## Maximum shift of a host atom, maximum gap near the Fermi level and maximum atomic spin moment for a set of point defects in crystals that contain potassium

We calculated the maximum shift of a host atom, maximum gap near the Fermi level and maximum atomic spin moment for 13 point defects in crystals that contain potassium and collected the results in the table below. The method was PBEsol, and the program was VASP 6.6.1.

| crystal | crystal structure | defect | max. shift of a host atom (Å) | max. gap near the Fermi level (eV) | max. spin moment of an atom (μB) |
|---|---|---|---|---|---|
| KH | rock salt | H vacancy, cell of 31 atoms | 0.1 | 2.2 | 0.014 |
| KNa4Cl5 | Immm | Cl vacancy (site 3 of 3), cell of 29 atoms | 0.2 | 3.8 | 0.014 |
| CsKCl2 | Cmcm | Cl vacancy (7-fold site), cell of 31 atoms | 0.1 | 4.0 | 0.017 |
| KMgF3 | cubic perovskite | F vacancy, cell of 39 atoms | 0.0 | 5.2 | 0.039 |
| KLaO2 | R-3m | K vacancy, cell of 27 atoms | 0.1 | 4.0 | 0.081 |
| KCl | rock salt | K vacancy, cell of 31 atoms | 0.1 | 5.2 | 0.085 |
| K2PdCl4 | P4/mmm | K vacancy, cell of 27 atoms | 0.2 | 1.6 | 0.134 |
| KYSO | Pmm2 | K vacancy, cell of 31 atoms | 0.6 | 1.3 | 0.255 |
| K4SnTe4 | P-43m | Sn vacancy, cell of 35 atoms | 0.7 | 0.8 | 0.324 |
| CsKNiF6 | F-43m | F vacancy, cell of 35 atoms | 1.0 | 0.8 | 0.731 |
| K2MoO4 | spinel | Mo vacancy, cell of 27 atoms | 0.5 | 2.2 | 1.213 |
| CsKMnH6 | F-43m | K vacancy, cell of 35 atoms | 0.4 | 1.4 | 2.624 |
| KFeCl4 | P2_1/c | Cl vacancy (site 2 of 4), cell of 23 atoms | 1.5 | 1.1 | 3.710 |

Next we compared the maximum atomic spin moment with the maximum shift of a host atom. Crystals with a larger maximum atomic spin moment mostly had a larger maximum shift of a host atom as well, though not in every case. The trend breaks for the K vacancy in KLaO2 and the Cl vacancy in KNa4Cl5. Although the maximum atomic spin moment of the K vacancy in KLaO2 is larger (0.081 μB, compared with 0.014 μB for the Cl vacancy in KNa4Cl5), the maximum shift of a host atom of the K vacancy in KLaO2 is smaller (0.1 Å, compared with 0.2 Å).